## Calculated defect formation energy and gap between filled and empty levels of point defects in crystals that contain titanium

For 11 point defects in crystals that contain titanium, the defect formation energy and gap between filled and empty levels were calculated with r2SCAN using GPAW and are given below.

| crystal | crystal structure | defect | defect formation energy (eV) | gap between filled and empty levels (eV) |
|---|---|---|---|---|
| ZrHfTi2O8 | P2 | Zr-on-Ti antisite (site 2 of 2), cell of 24 atoms | -1.31 | 3.47 |
| ZrTi2Pb3O9 | Pm | Zr-on-Ti antisite (5-fold site), cell of 30 atoms | -0.87 | 2.62 |
| TiO2 | P4_2/mnm | H interstitial, cell of 25 atoms | 0.44 | 0.00 |
| TiSiC2 | P3m1 | C vacancy (site 2 of 6), cell of 35 atoms | 1.45 | 0.00 |
| TiSiO4 | C2/m | O vacancy (next to 3 Si), cell of 35 atoms | 3.56 | 0.00 |
| TiVO3 | R3c | Ti vacancy, cell of 39 atoms | 4.76 | 0.23 |
| BaTi2PbO6 | Amm2 | O vacancy (site 2 of 4), cell of 29 atoms | 5.27 | 0.41 |
| Zr3TiO8 | I-42m | O vacancy (3-fold site), cell of 23 atoms | 6.12 | 0.73 |
| BaSr7Ti8O24 | Pm-3m | Sr vacancy (site 3 of 3), cell of 39 atoms | 9.64 | 0.00 |
| Ba3Sr5Ti8O24 | P4/mmm | Sr vacancy (site 4 of 4), cell of 39 atoms | 9.74 | 0.00 |
| BaCaTi2O6 | Amm2 | Ti vacancy, cell of 29 atoms | 12.63 | 2.03 |

The gap between filled and empty levels and the defect formation energy show no clear relation in this table. The mean gap between filled and empty levels is 2.27 eV among the 3 crystals that contain zirconium and 0.33 eV among the others. Each defect is neutral. The reference for exchanged atoms is the corresponding pure element.